## Table of Fermi velocity and lattice parameter a for crystals with the antifluorite structure

The table lists 9 crystals with the antifluorite structure together with their Fermi velocity and lattice parameter a. All values were calculated with SCAN in GPAW.

```json
[
  {"crystal": "Cd2Pt", "mean Fermi velocity (×10⁵ m/s)": 10.92, "a (Å)": 6.3274},
  {"crystal": "Ga2Au", "mean Fermi velocity (×10⁵ m/s)": 11.50, "a (Å)": 6.0137},
  {"crystal": "Al2Au", "mean Fermi velocity (×10⁵ m/s)": 11.44, "a (Å)": 5.9807},
  {"crystal": "In2Au", "mean Fermi velocity (×10⁵ m/s)": 12.59, "a (Å)": 6.4848},
  {"crystal": "Al2Ru", "mean Fermi velocity (×10⁵ m/s)": 8.08, "a (Å)": 5.7945},
  {"crystal": "Al2Ir", "mean Fermi velocity (×10⁵ m/s)": 8.86, "a (Å)": 5.8184},
  {"crystal": "Al2Pt", "mean Fermi velocity (×10⁵ m/s)": 10.46, "a (Å)": 5.8680},
  {"crystal": "In2Pt", "mean Fermi velocity (×10⁵ m/s)": 11.93, "a (Å)": 6.3385},
  {"crystal": "Mg2Pt", "mean Fermi velocity (×10⁵ m/s)": 9.91, "a (Å)": 6.1888}
]
```

For In2Au the Fermi velocity is 12.59 ×10⁵ m/s, the highest value in the table. For Al2Ru it is 8.08 ×10⁵ m/s, the lowest value. Next we compare the Fermi velocity with the lattice parameter a. Crystals with a higher Fermi velocity mostly have a larger lattice parameter a as well. An exception to the trend: Ga2Au has a higher Fermi velocity than Cd2Pt (11.50 ×10⁵ m/s against 10.92 ×10⁵ m/s), but a smaller lattice parameter a (6.0137 Å against 6.3274 Å). Next, compare Al2Au with Mg2Pt. This comparison also goes against the tendency. The Fermi velocity is 11.44 ×10⁵ m/s for Al2Au and 9.91 ×10⁵ m/s for Mg2Pt, so the Fermi velocity of Al2Au is higher. The lattice parameter a is 5.9807 Å for Al2Au and 6.1888 Å for Mg2Pt. Thus the lattice parameter a of Al2Au is smaller than that of Mg2Pt. Look at Al2Au 11.44 ×10⁵ m/s, Ga2Au 11.50 ×10⁵ m/s, In2Au 12.59 ×10⁵ m/s. The crystals differ only in one element, which descends its group. The Fermi velocity increases throughout.